Formation energy and mean nearest-neighbour distance in crystals that contain carbon

The table lists the formation energy and mean nearest-neighbour distance of 8 crystals that contain carbon, calculated with PW91 in VASP. Unlike the other values, the mean atomic mass comes directly from the formula.

\begin{tabular}{lrrr}
\hline
crystal & formation energy (eV/atom) & mean nearest-neighbour distance (Å) & mean atomic mass (u) \\
\hline
NbSi3C4 (P3m1) & -0.14 & 1.94 & 28 \\
MoSiC2 (P6\_3mc) & 0.23 & 1.94 & 37 \\
BaTiCO (P3m1) & -1.22 & 2.09 & 53 \\
TaNbCN (P-6) & -0.70 & 2.12 & 75 \\
TiC (rock salt) & -0.91 & 2.17 & 30 \\
TiMoC2 (P3m1) & -0.22 & 2.18 & 42 \\
YRe2SiC (Cmcm) & -0.49 & 2.21 & 100 \\
TaC (rock salt) & -0.66 & 2.24 & 96 \\
\hline
\end{tabular}

A higher mean atomic mass tends to come with a larger mean nearest-neighbour distance. BaTiCO and TiC go against this. BaTiCO has the higher mean atomic mass (53 u against 30 u), yet its mean nearest-neighbour distance, 2.09 Å, is smaller than that of TiC, 2.17 Å.